For 10 point defects in crystals that contain zinc, the defect formation energy, maximum shift of a host atom and outward shift of the neighbours were calculated with MACE-MPA-0. The calculations were done in MACE. The table shows the results.

| crystal | crystal structure | defect | defect formation energy (eV) | max. shift of a host atom (Å) | mean outward shift of neighbours (Å) |
|---|---|---|---|---|---|
| MgZn3O4 | Pm-3m | Mg vacancy, cell of 31 atoms | 6.0 | 0.13 | 0.133 |
| Zn2HgSn3P6 | P-4m2 | Sn vacancy (site 2 of 2), cell of 23 atoms | 4.1 | 0.26 | -0.261 |
| Zn4SeS3 | P3m1 | S vacancy (site 2 of 3), cell of 31 atoms | 3.8 | 0.69 | -0.223 |
| ZnS | zinc blende | Zn vacancy, cell of 31 atoms | 3.6 | 0.09 | -0.088 |
| MgZnH4O4 | – | H vacancy (site 1 of 2), sheet, cell of 19 atoms | 2.8 | 0.14 | 0.000 |
| ZnSiO3 | R-3 | Si-on-Zn antisite, cell of 40 atoms | 1.6 | 0.23 | -0.184 |
| TiZn | CsCl type | Ti-on-Zn antisite, cell of 32 atoms | 1.0 | 0.06 | 0.015 |
| ZnFe2HgSb4 | P-3m1 | Zn-on-Sb antisite (site 3 of 4), cell of 48 atoms | 0.5 | 0.18 | -0.076 |
| Zn2Al5 | C2/m | Zn-on-Al antisite (next to 10 Al and 2 Zn), cell of 35 atoms | 0.1 | 0.02 | -0.007 |
| Mg2ZnO3 | P-3m1 | Mg-on-Zn antisite, cell of 24 atoms | -2.8 | 0.03 | -0.026 |

Crystals with a larger outward shift of the neighbours tend to have a smaller maximum shift of a host atom. This is a general trend and not a strict rule. The trend does not hold for the Mg vacancy in MgZn3O4 and the Zn-on-Al antisite in Zn2Al5. The Mg vacancy in MgZn3O4 has an outward shift of the neighbours of 0.133 Å, while the Zn-on-Al antisite in Zn2Al5 has -0.007 Å. However, the Mg vacancy in MgZn3O4 has a maximum shift of a host atom of 0.13 Å, which is larger than the 0.02 Å of the Zn-on-Al antisite in Zn2Al5. Likewise, the H vacancy in MgZnH4O4 and the Zn vacancy in ZnS go against the tendency. The outward shift of the neighbours is larger for the H vacancy in MgZnH4O4 (0.000 Å) than for the Zn vacancy in ZnS (-0.088 Å). The maximum shift of a host atom of the H vacancy in MgZnH4O4 (0.14 Å) is nevertheless larger than that of the Zn vacancy in ZnS (0.09 Å).